**Survey of volume per atom and lattice parameter c in crystals of space group Pnc2 that contain oxygen**

Here are 9 crystals of space group Pnc2 that contain oxygen with their volume per atom and lattice parameter c. Every value was computed with r2SCAN, and the runs were done in the unnamed code.

```
crystal  volume per atom (Å³)  c (Å)
Y4S3O3                   20.9  6.324
ZrHfO4                   12.4  5.733
HfSnO4                   12.1  5.709
ScTaO4                   11.6  5.685
ZrTiO4                   11.3  5.625
TiVO4                     9.9  5.474
TaAlO4                   10.1  5.467
NbAlO4                   10.1  5.459
SnSiO4                    9.8  5.454
```

There is a general tendency for a larger volume per atom to come with a larger lattice parameter c, with some exceptions. An exception to this trend shows up with TiVO4 and NbAlO4. Although TiVO4 has the larger lattice parameter c of the two (5.474 Å against 5.459 Å), its volume per atom is smaller, at 9.9 Å³ against 10.1 Å³. Y4S3O3 stands out with the largest volume per atom in the table (20.9 Å³), and SnSiO4 has the smallest volume per atom (9.8 Å³).